## Crystals that contain oxygen: mean nearest-neighbour distance and band gap

We calculated mean nearest-neighbour distance and band gap for 10 crystals that contain oxygen. The method was PBEsol. The program was the unnamed code. The results are listed below. Mean atomic masses were not calculated by the method. They are taken from the formula. Band gaps calculated with PBEsol are usually smaller than measured ones.

| crystal | structure | mean nearest-neighbour distance (Å) | band gap (eV) | mean atomic mass (u) |
|---|---|---|---|---|
| BaSrHf2O6 | Fm-3m | 2.237 | 3.650 | 68 |
| In2O3 | Pnma | 2.132 | 0.337 | 56 |
| Ga2O3 | P6_3/mmc | 1.946 | 2.088 | 37 |
| SiO2 | P6_3/mmc | 1.608 | 5.484 | 20 |
| BeTeO4 | I-4 | 1.659 | 2.780 | 33 |
| ZnSe2O5 | Pbcn | 1.760 | 3.058 | 38 |
| Na2CrO4 | Cmcm | 1.837 | 2.808 | 23 |
| ScTaPb2O6 | I4/m | 2.127 | 2.275 | 74 |
| K3VO4 | I-42m | 2.059 | 3.753 | 29 |
| LaVO4 | I4_1/a | 1.848 | 3.090 | 42 |

Where the mean nearest-neighbour distance is larger, the mean atomic mass is usually higher too. K3VO4 and ZnSe2O5 are one exception to this. The mean nearest-neighbour distance of K3VO4 is larger (2.059 Å against 1.760 Å). Its mean atomic mass is lower (29 u against 38 u). The tendency also fails for Na2CrO4 and BeTeO4. Na2CrO4 has the larger mean nearest-neighbour distance of the two, with 1.837 Å compared to 1.659 Å. Its mean atomic mass of 23 u is nevertheless lower than the 33 u of BeTeO4. The mean nearest-neighbour distance ranges from 1.608 Å for SiO2 to 2.237 Å for BaSrHf2O6.